**Calculated maximum atomic spin moment and density for crystals that contain platinum**

Here we look at 13 crystals that contain platinum. For each one, the table gives the maximum atomic spin moment and density as calculated with PBEsol using VASP 6.6.1.

```
crystal,structure,max. spin moment of an atom (μB),density (g/cm³)
Mn2Ni4PdPt,Pmmm,3.30,11.1
Fe2Ni2AuPt3,Pmm2,3.12,15.6
MnCoPt2,P3m1,3.23,15.4
CoCu3Pt2,P3m1,1.75,13.9
VGaPt2,Heusler,1.44,14.5
FeCo6Pt,P4/mmm,2.54,11.2
Fe2CoNi2Pt3,Cmmm,2.98,14.4
CoNi2Pt2,R3m,1.83,15.0
Co2Ni4PdPt,P2/m,1.79,11.6
Co6NiPt,P4/mmm,1.70,11.4
MnFe2Ni6Pt3,Pmm2,3.42,12.7
Mn2GaPt,Pmmm,3.06,11.5
PtRu7,Im-3m,0.62,13.4
```

Comparing maximum atomic spin moment and density in this table, no clear relation between the two appears. The highest density belongs to Fe2Ni2AuPt3, at 15.6 g/cm³. At the other end sits Mn2Ni4PdPt, whose density of 11.1 g/cm³ is the lowest in the table.